# Computed electronic permittivity, static permittivity and density for a set of crystals of space group Fm-3m

The table lists the electronic permittivity, static permittivity and density of 10 crystals of space group Fm-3m, calculated with PBEsol in Quantum ESPRESSO. These results do not establish that every crystal listed can be made. Some of the crystals exist only on paper.

| crystal | electronic relative permittivity | static relative permittivity | density (g/cm³) |
|---|---|---|---|
| Na2PtH6 | 3.426 | 7.2 | 4.3 |
| K2PtCl6 | 3.441 | 8.7 | 3.5 |
| Cs2PdF6 | 2.385 | 5.7 | 4.5 |
| Cs2GeCl6 | 3.000 | 5.9 | 3.4 |
| Cs2AgBiCl6 | 4.483 | 13.6 | 4.3 |
| KSbF6 | 1.673 | 3.2 | 2.5 |
| Ba2TiSnO6 | 5.331 | 30.8 | 6.7 |
| Cs2NaInCl6 | 2.977 | 8.8 | 3.5 |
| K2SiF6 | 1.917 | 5.9 | 2.8 |
| Cs2PtCl6 | 3.261 | 5.6 | 4.2 |

A higher electronic permittivity mostly goes with a higher density in these crystals. The trend does not hold for K2PtCl6 relative to Cs2PdF6: electronic permittivity 3.441 against 2.385, density 3.5 g/cm³ against 4.5 g/cm³. The crystal with the higher electronic permittivity thus has the lower density.